## The band gap and effective electron mass of crystals of space group Amm2 from calculation

Listed in the table are the band gap and effective electron mass of 8 crystals of space group Amm2, computed with LDA using the GPAW 26.7.0 code. Before these calculations, the structures had been relaxed with another method, PBEsol. The mean atomic mass was not obtained from the calculations but simply worked out from each formula.

```
crystal     band gap (eV)  mean atomic mass (u)  electron mass (mₑ)
MnZn3Te3Se            0.4                    89               1.066
K2PdBr3Cl             1.1                    66               0.732
CsNaTa2O6             2.2                    61               0.461
K2PdBrCl3             1.3                    53               0.839
MgZnCd2O4             0.4                    47               0.100
VIn2PO8               2.7                    37               0.526
Ga3AlN4               2.4                    37               0.207
Li5PS4Cl2             2.5                    22               1.230
```

Crystals with a higher mean atomic mass tend to have a smaller band gap, although the trend is not strict. One exception is worth pointing out: CsNaTa2O6 has a higher mean atomic mass than MgZnCd2O4 (61 u against 47 u), but its band gap is larger, 2.2 eV compared with 0.4 eV.